This section reports the ionisation energy, electron affinity and minimum direct gap of 13 films with (100) faces. The values were computed at the r2SCAN level using the unnamed plane-wave code.

```
crystal          crystal structure    film  ionisation energy (eV)  electron affinity (eV)  minimum direct gap (eV)
TiSiO4(100)                   Cmmm   6.3 Å                   8.141                    4.53                      3.9
Li2MgZrO4(100)               I-4m2  10.5 Å                   5.442                    1.83                      3.7
Sr2HfSnO6(100)                I4/m  11.5 Å                   6.304                    2.99                      3.3
GaAlN2(100)                  P-4m2  11.0 Å                   5.786                    3.33                      2.7
ZnCd4Te4Se(100)              I-4m2   4.5 Å                   5.589                    3.43                      2.2
WO3(100)                    P4/ncc  10.5 Å                   8.969                    7.13                      1.8
Sc3Al2N5(100)                 C2/m  10.4 Å                   4.603                    3.18                      1.7
Ba2SnPbO6(100)                I4/m   5.9 Å                   5.440                    3.94                      1.6
BaAgSeF(100)                P4/nmm   8.6 Å                   3.848                    2.24                      1.6
CdSn2O3(100)                  C2/m  13.7 Å                   4.210                    2.78                      1.5
AlGa2As3(100)                 Imm2   6.0 Å                   5.395                    4.82                      1.1
GeSn4Te5(100)                   I4   9.8 Å                   4.578                    3.63                      1.0
Ba2CdAs2(100)               Cmc2_1   9.1 Å                   3.435                    2.60                      0.8
```

The minimum direct gap ranges from 0.8 eV for Ba2CdAs2(100) to 3.9 eV for TiSiO4(100). Crystals with a larger minimum direct gap tend to have a higher ionisation energy as well. Li2MgZrO4(100) and WO3(100) run against this tendency. Li2MgZrO4(100) has the larger minimum direct gap (3.7 eV against 1.8 eV), yet its ionisation energy is lower (5.442 eV against 8.969 eV).